### Results: minimum direct gaps of crystals of space group P3_121

The table below lists the minimum direct gaps of 8 crystals of space group P3_121, as calculated with PBEsol in SIESTA. The geometries were taken from an earlier relaxation with PBE. Unlike the other columns, the mean atomic mass is obtained directly from the composition.

```
crystal  mean atomic mass (u)  minimum direct gap (eV)
AlPO4                      20                      5.5
GaPO4                      27                      4.4
AlAsO4                     28                      3.6
GaAsO4                     35                      3.0
AlSbO4                     35                      2.6
GaSbO4                     43                      2.1
AlBiO4                     50                      1.2
GaBiO4                     57                      1.0
```

The minimum direct gaps range from 1.0 eV for GaBiO4 to 5.5 eV for AlPO4. When the crystals are compared in pairs, the one with the larger minimum direct gap usually has the lower mean atomic mass.